Calculated density, formation energy and mean nearest-neighbour distance of crystals that contain silver

We calculate the density, formation energy and mean nearest-neighbour distance of 10 crystals that contain silver. We use SevenNet-0 and run the calculations in SevenNet 0.13.0. The table below shows the results.

```
crystal    structure  density (g/cm³)  formation energy (eV/atom)  mean nearest-neighbour distance (Å)
Li3AgO3     P4_2/mnm             3.78                     −1.3084                               1.9642
TlAgGe2O6        R-3             6.21                     −1.0918                               2.0332
GaAgSn2O6         R3             6.89                     −1.3712                               2.0651
Ag5HgSbO6      P-31c             8.09                     −0.5195                               2.1345
NiCu2Ag       P4/mmm             9.29                      0.1489                               2.6394
InNi2AgBi       P3m1             9.71                      0.0167                               2.6467
KAg3Se2         C2/m             5.75                     −0.4303                               2.7912
AgPt            R-3m            15.21                     −0.0338                               2.8186
InAg2       P6_3/mmc             9.18                     −0.0126                               2.8452
In4CuAg         I422             7.94                     −0.0118                               2.8939
```

The formation energy of NiCu2Ag is 0.1489 eV/atom. This is the highest value here. The lowest value belongs to GaAgSn2O6, at −1.3712 eV/atom. The table shows a trend. The formation energy is usually higher in crystals whose density is higher.

An exception is GaAgSn2O6 against KAg3Se2. Its density is higher (6.89 g/cm³ against 5.75 g/cm³), yet its formation energy is lower (−1.3712 eV/atom against −0.4303 eV/atom). Another exception comes from AgPt and NiCu2Ag. The density of AgPt is 15.21 g/cm³, and that of NiCu2Ag is 9.29 g/cm³. So AgPt has the higher density. Still, its formation energy of −0.0338 eV/atom is lower than the 0.1489 eV/atom of NiCu2Ag.